For 11 crystals that contain calcium I ran PET-OMat-S calculations in UPET. The table shows the resulting elastic constant C11 and elastic constant C13.

| crystal | structure | C11 (GPa) | C13 (GPa) |
|---|---|---|---|
| CaMnI2F2 | R-3m | 14.3 | 6.80 |
| Ca2GaCuSe4 | I-42m | 46.6 | 36.23 |
| Ca3Gd2Mg3 | R-3m | 49.9 | 10.28 |
| Ca2PBr | R-3m | 71.9 | 16.63 |
| CaCu2GeSe4 | I-42m | 76.6 | 43.58 |
| CaSiGe | R3m | 111.3 | 22.29 |
| BaCaSi4 | P-3m1 | 111.8 | 29.63 |
| CaMgSi2Ge2 | R3m | 112.7 | 27.62 |
| CaZn3Cd2O6 | P3m1 | 132.4 | 75.45 |
| CaRh2O6 | P-31m | 201.0 | 55.78 |
| Ca4Sc2Mn2O11 | P4/mmm | 290.9 | 59.43 |

Ca4Sc2Mn2O11 has the highest elastic constant C11 in the table at 290.9 GPa, and CaMnI2F2 has the lowest elastic constant C11 at 14.3 GPa. In general, the elastic constant C13 and the elastic constant C11 go up together here. Where the elastic constant C13 is higher, the elastic constant C11 tends to be higher too. One case that doesn't fit is Ca2GaCuSe4 compared with CaSiGe. The elastic constant C13 of Ca2GaCuSe4 is 36.23 GPa and that of CaSiGe is 22.29 GPa, but the elastic constant C11 of Ca2GaCuSe4 (46.6 GPa) is lower than the 111.3 GPa of CaSiGe. The mean elastic constant C11 is 208.1 GPa among the 3 crystals that contain oxygen, against 74.4 GPa among those that don't. As a caveat, this kind of calculation can't tell which of these crystals can be made, and a few exist only on paper.